None of the values below were measured. The formation energies of these 11 crystals of two elements were calculated with PBEsol in SIESTA 5.4.2. Mean atomic mass comes straight from the formula rather than from the calculations.

| crystal | structure | formation energy (eV/atom) | mean atomic mass (u) |
|---|---|---|---|
| NbAg | P4/mmm | 0.2417 | 100.4 |
| Cu2Rh | CdI2 type | 0.0584 | 76.7 |
| Ag3Pt | Cu3Au type | 0.0302 | 129.7 |
| Ti5Ag3 | Amm2 | -0.0088 | 70.4 |
| Ni8W | I4/mmm | -0.0814 | 72.6 |
| Ni2As | P-62m | -0.1940 | 64.1 |
| BaIn4 | I4/mmm | -0.4310 | 119.3 |
| ScNi | CsCl type | -0.4687 | 51.8 |
| Ni7Si4 | P-6m2 | -0.5498 | 47.6 |
| ZrSi | rock salt | -0.7719 | 59.7 |
| SiO2 | fluorite | -1.8680 | 20.0 |

Looking at formation energy alone, NbAg leads with 0.2417 eV/atom, and SiO2 trails with -1.8680 eV/atom. By and large, the higher the mean atomic mass, the higher the formation energy. Not every pair fits. With a mean atomic mass of 119.3 u, BaIn4 is ahead of Ti5Ag3 at 70.4 u, but its formation energy of -0.4310 eV/atom is lower than the -0.0088 eV/atom of Ti5Ag3. Among the 3 crystals that contain silicon, the mean formation energy is -1.0632 eV/atom. For all the others it is -0.1067 eV/atom.